The following 16 crystals that contain tin are shown with band gap and effective hole mass. The calculations used PBEsol and were run in CP2K. The geometries come from an earlier relaxation with r2SCAN. The mean atomic mass comes from the chemical formula, not from the calculations.

| crystal | band gap (eV) | mean atomic mass (u) | hole mass (mₑ) |
|---|---|---|---|
| ZrSi4Ge2SnO16 (Cm) | 2.574 | 30.15 | 1.513 |
| ZrHfSnO6 (P3m1) | 2.691 | 53.82 | 0.924 |
| Si2GeSnO8 (Imm2) | 2.516 | 31.29 | 1.361 |
| HfSn2Pb3O9 (Cmmm) | 2.420 | 78.77 | 0.537 |
| HfSiGeSnO8 (Cmm2) | 2.008 | 43.83 | 1.546 |
| ZrSiSn2O6 (Amm2) | 1.887 | 45.27 | 0.437 |
| Hf2SiSnO8 (Immm) | 2.555 | 52.65 | 1.942 |
| HfSiGeSnO8 (Cmmm) | 1.853 | 43.83 | 1.538 |
| KYSn2O6 (Amm2) | 1.278 | 46.14 | 1.430 |
| Ag2WSnO6 (R-3) | 1.717 | 61.43 | 2.045 |
| Si2Ge3Sn (Cc) | 0.297 | 65.46 | 0.097 |
| Hf2SiSnO8 (Imm2) | 2.428 | 52.65 | 1.857 |
| BaSn2PbO6 (Amm2) | 0.941 | 67.79 | 1.345 |
| HfSn3O8 (P2) | 2.247 | 55.22 | 2.383 |
| ZrHf6SnO16 (Amm2) | 4.037 | 64.04 | 1.457 |
| BaAl2SnO6 (I-42m) | 0.900 | 40.60 | 0.983 |

Of these crystals, HfSn3O8 has the largest effective hole mass, at 2.383 mₑ. Si2Ge3Sn has the smallest effective hole mass, at 0.097 mₑ. The band gap and the effective hole mass show no clear relation here. HfSn2Pb3O9 and Hf2SiSnO8 (Imm2) have nearly the same band gap, 2.420 eV and 2.428 eV. Their effective hole mass differs clearly, 0.537 mₑ against 1.857 mₑ.

Band gaps from PBEsol are usually smaller than measured ones.